Table of mean nearest-neighbour distance and density: crystals that contain silver

The table lists mean nearest-neighbour distance and density for 16 crystals that contain silver, calculated with PBEsol in SIESTA. Mean atomic mass comes from the formula, not from the calculations.

```
crystal,structure,mean atomic mass (u),mean nearest-neighbour distance (Å),density (g/cm³)
NaAgF3,cubic perovskite,38,2.3251,3.9
AlCoAg2,R-3m,75,2.7279,8.3
AgSe,rock salt,93,2.7185,7.7
AgCl,rock salt,72,2.7333,5.8
Sc3AgAs2Te2,P-4m2,81,2.6763,4.9
La4Cu2AgHgSb8,I-42m,123,2.9907,8.0
AgO,I4_1/a,62,2.1042,8.0
Mg2AgAu,Heusler,88,2.8314,8.4
CrAgS2,R3m,56,2.3804,5.3
ScAg4,I4/m,95,2.8763,9.3
AgAu,Pmma,152,2.8647,14.9
AgAu2,I4/mmm,167,2.8143,16.2
LiAg3,Cu3Au type,83,2.8241,8.6
LiAgO,P4/mmm,44,2.0729,6.1
AgAuHg2,Pmm2,177,2.9452,15.8
Ag3Pt3SnSb,Pmm2,144,2.8367,13.7
```

Mean nearest-neighbour distance ranges from 2.0729 Å for LiAgO to 2.9907 Å for La4Cu2AgHgSb8. The mean nearest-neighbour distance is mostly larger where the mean atomic mass is higher. AgAu2 and ScAg4 break the pattern. The mean atomic mass of AgAu2 is higher (167 u against 95 u), but its mean nearest-neighbour distance is smaller (2.8143 Å against 2.8763 Å).